Calculated surface energy, mean nearest-neighbour distance and work function for films with (111) faces

Each row is one of 10 films with (111) faces, and the columns give the surface energy, mean nearest-neighbour distance and work function. The numbers are calculated, using PBEsol as implemented in the unnamed plane-wave code.

```
crystal     crystal structure    film  surface energy (J/m²)  mean nearest-neighbour distance (Å)  work function (eV)
ThTl3(111)         Cu3Au type   5.5 Å                   0.89                                3.097                 3.6
TiGa3(111)         Cu3Au type   9.1 Å                   0.63                                2.691                 4.3
Cu(111)                   fcc  10.3 Å                   1.67                                2.507                 5.0
FeNi3(111)         Cu3Au type   4.0 Å                   2.37                                2.386                 5.1
Mo(111)                   bcc   9.9 Å                   3.36                                2.564                 4.1
NaPb3(111)         Cu3Au type   8.4 Å                   0.39                                3.368                 3.7
CeAl3(111)         Cu3Au type   9.9 Å                   1.31                                2.886                 3.5
TiCo3(111)         Cu3Au type  10.2 Å                   2.65                                2.467                 5.0
CoSi2(111)           fluorite  15.3 Å                   1.69                                2.287                 5.1
NiSi2(111)           fluorite  18.7 Å                   1.23                                2.317                 4.6
```

As a rough pattern, crystals with a larger work function tend to have a smaller mean nearest-neighbour distance, though not every pair follows it. One pair that breaks the pattern is NaPb3(111) and CeAl3(111). The work function of NaPb3(111) is 3.7 eV and that of CeAl3(111) is 3.5 eV, yet the mean nearest-neighbour distance of NaPb3(111), 3.368 Å, is larger than the 2.886 Å of CeAl3(111).